**Density of states near the Fermi level, volume per atom and density of crystals that contain silicon: Calculated Values**

For 7 crystals that contain silicon, the density of states near the Fermi level, volume per atom and density were calculated with rev-vdW-DF2 using VASP, and the table gives the results.

```json
[
  {"crystal": "InAuSi", "structure": "I4mm", "DOS within 0.2 eV of the Fermi level (states/eV per atom)": 0.46, "volume per atom (Å³)": 19.954, "density (g/cm³)": 9.428},
  {"crystal": "SiPbBi2", "structure": "R3m", "DOS within 0.2 eV of the Fermi level (states/eV per atom)": 0.48, "volume per atom (Å³)": 33.672, "density (g/cm³)": 8.054},
  {"crystal": "SiPb2C", "structure": "Pmm2", "DOS within 0.2 eV of the Fermi level (states/eV per atom)": 0.35, "volume per atom (Å³)": 23.454, "density (g/cm³)": 8.044},
  {"crystal": "ZrTiSi2Ge2", "structure": "F222", "DOS within 0.2 eV of the Fermi level (states/eV per atom)": 0.36, "volume per atom (Å³)": 16.344, "density (g/cm³)": 5.766},
  {"crystal": "ZrSi4Ge2C3", "structure": "P3m1", "DOS within 0.2 eV of the Fermi level (states/eV per atom)": 0.29, "volume per atom (Å³)": 14.344, "density (g/cm³)": 4.455},
  {"crystal": "CdSiSbCl", "structure": "P3m1", "DOS within 0.2 eV of the Fermi level (states/eV per atom)": 0.52, "volume per atom (Å³)": 28.519, "density (g/cm³)": 4.333},
  {"crystal": "ZrSi4Ge2C3", "structure": "Imm2", "DOS within 0.2 eV of the Fermi level (states/eV per atom)": 0.26, "volume per atom (Å³)": 14.844, "density (g/cm³)": 4.305}
]
```

At 33.672 Å³, the volume per atom of SiPbBi2 is the largest in the set, and at 14.344 Å³, that of ZrSi4Ge2C3 (P3m1) is the smallest. The density of states near the Fermi level and the volume per atom mostly rise together across the table.

Compare InAuSi with SiPb2C: the density of states near the Fermi level is 0.46 states/eV per atom against 0.35 states/eV per atom, while the volume per atom is 19.954 Å³ against 23.454 Å³, so InAuSi has the smaller volume per atom despite the higher density of states near the Fermi level. Of the crystals listed, 3 contain germanium. Their mean volume per atom is 15.177 Å³, while that of the others is 26.400 Å³.